Calculated mean nearest-neighbour distance and density of crystals that contain indium

We calculated the mean nearest-neighbour distance and density of 14 crystals that contain indium with PET-OMat-S, using UPET 0.3.1, and the results are given below. The mean atomic mass came from the formula, not from the calculations.

```
crystal        structure  mean nearest-neighbour distance (Å)  mean atomic mass (u)  density (g/cm³)
InI3O9              P6_3                                 1.86                  49.2            4.800
VInO4               Cmmm                                 1.93                  38.3            5.399
InCo3C             Pm-3m                                 2.07                  60.7            8.964
Y2Sc3InN6             Cm                                 2.29                  42.6            5.503
Al2GaInSe2S4          Pm                                 2.35                  52.5            3.425
InCo4Ge            P-6m2                                 2.43                  70.5            9.086
Al2GaIn3As3P3         Cm                                 2.45                  65.5            4.354
AlInAg2Se4          P2_1                                 2.49                  84.2            5.079
Al2GaIn5S8            C2                                 2.49                  59.6            3.998
AlIn4AsP4           Imm2                                 2.54                  68.5            4.416
ScInNi2          Heusler                                 2.72                  69.3            7.465
In3Sb2As           I-4m2                                 2.79                 110.5            5.372
In4TeSe2S             Cm                                 2.81                  97.1            5.392
InAg2               Amm2                                 2.94                 110.2            9.247
```

Of all entries, the mean nearest-neighbour distance was largest for InAg2 (2.94 Å) and smallest for InI3O9 (1.86 Å). A higher mean atomic mass tended to go with a larger mean nearest-neighbour distance. This did not hold for InCo4Ge and Al2GaIn5S8. InCo4Ge had a higher mean atomic mass (70.5 u, against 59.6 u for Al2GaIn5S8), and yet its mean nearest-neighbour distance was smaller: 2.43 Å against 2.49 Å.